Values of maximum atomic spin moment, density of states near the Fermi level and work function for 8 sheets that contain sulfur are given below. They were computed with the unnamed plane-wave code using PBEsol.

| crystal | max. spin moment of an atom (μB) | DOS within 0.2 eV of the Fermi level (states/eV per atom) | work function (eV) |
|---|---|---|---|
| LaNdS6 | 2.872 | 0.618 | 6.11 |
| ZrVS4 | 0.803 | 0.536 | 5.77 |
| HfVS4 | 0.885 | 0.469 | 5.77 |
| HfTiVS6 | 0.642 | 0.477 | 5.76 |
| Hf2TiMoS8 | 0.349 | 0.456 | 5.76 |
| ZrTiVS6 | 0.483 | 0.497 | 5.74 |
| CrNiS2Br2 | 2.503 | 0.440 | 5.59 |
| MnCrS2Br2 | 3.417 | 0.429 | 5.24 |

Maximum atomic spin moment: maximum 3.417 μB for MnCrS2Br2, minimum 0.349 μB for Hf2TiMoS8. No clear dependence of maximum atomic spin moment on density of states near the Fermi level is apparent in these data. Mean maximum atomic spin moment: 0.491 μB for the 3 crystals that contain titanium, 2.096 μB for the rest.